Overview of maximum atomic spin moment and band gap on the k-point mesh in crystals that contain chromium

For this table we calculated the maximum atomic spin moment and band gap on the k-point mesh of 10 crystals that contain chromium, using r2SCAN as implemented in VASP 6.6.1. The geometries going into these calculations come from a prior relaxation with PBE+U. Zero stands for any gap under 0.1 eV.

```json
[
  {"crystal": "K3Cr2Co2O8", "structure": "Pmmn", "max. spin moment of an atom (μB)": 2.7, "gap on the k-point mesh (eV)": 0.0},
  {"crystal": "CrNi6O8", "structure": "R-3m", "max. spin moment of an atom (μB)": 2.3, "gap on the k-point mesh (eV)": 0.0},
  {"crystal": "Y2MnCrO6", "structure": "P2_1/c", "max. spin moment of an atom (μB)": 3.8, "gap on the k-point mesh (eV)": 0.8},
  {"crystal": "Na2CrGeO5", "structure": "P2_12_12", "max. spin moment of an atom (μB)": 2.0, "gap on the k-point mesh (eV)": 0.5},
  {"crystal": "CrFeF5", "structure": "P-1", "max. spin moment of an atom (μB)": 3.7, "gap on the k-point mesh (eV)": 0.6},
  {"crystal": "Li6VCr2F18", "structure": "P-3m1", "max. spin moment of an atom (μB)": 2.1, "gap on the k-point mesh (eV)": 0.0},
  {"crystal": "NaCr3F10", "structure": "Fdd2", "max. spin moment of an atom (μB)": 2.9, "gap on the k-point mesh (eV)": 2.1},
  {"crystal": "Ba2CrAsO6", "structure": "Fm-3m", "max. spin moment of an atom (μB)": 2.8, "gap on the k-point mesh (eV)": 0.5},
  {"crystal": "Li2MnCrF7", "structure": "Imma", "max. spin moment of an atom (μB)": 4.6, "gap on the k-point mesh (eV)": 1.4},
  {"crystal": "Sr3CrMoO7", "structure": "I4mm", "max. spin moment of an atom (μB)": 2.8, "gap on the k-point mesh (eV)": 0.1}
]
```

At the upper end of the maximum atomic spin moment range is Li2MnCrF7, with 4.6 μB. At the lower end is Na2CrGeO5, with 2.0 μB. On the whole, maximum atomic spin moment and band gap on the k-point mesh rise together here: a larger maximum atomic spin moment usually comes with a larger band gap on the k-point mesh. The trend does not hold for K3Cr2Co2O8 and Na2CrGeO5. K3Cr2Co2O8 has a larger maximum atomic spin moment than Na2CrGeO5 (2.7 μB and 2.0 μB). Its band gap on the k-point mesh of 0.0 eV is still smaller than the 0.5 eV of Na2CrGeO5. Calculations of this kind do not show whether all of these crystals can actually be made, and some of them exist only on paper.